# Calculated volume per atom and formation energy for crystals of two elements

The table below lists the volume per atom and formation energy of 12 crystals of two elements, calculated with SCAN in GPAW.

```
crystal              volume per atom (Å³)  formation energy (eV/atom)
CaIn2 (cubic Laves)                26.311                     -0.5348
GeTe (rock salt)                   26.023                     -0.0374
YP6 (Pm-3m)                        25.644                      0.9919
InP (zinc blende)                  25.435                     -0.3540
CaGa2 (cubic Laves)                20.348                     -0.5075
MgAl (WC type)                     19.213                      0.0401
ZrRu (CsCl type)                   17.187                     -0.8187
ZrC (zinc blende)                  16.297                     -0.4532
MgRh (CsCl type)                   14.636                     -0.5359
CuIr (WC type)                     12.887                      0.1318
SiC (zinc blende)                  10.367                     -0.3066
SiC (P6_3mc)                       10.365                     -0.3075
```

The crystals YP6 and ZrRu mark the two ends of the range in formation energy, with 0.9919 eV/atom and -0.8187 eV/atom, respectively. Within this set, the volume per atom shows no evident dependence on the formation energy.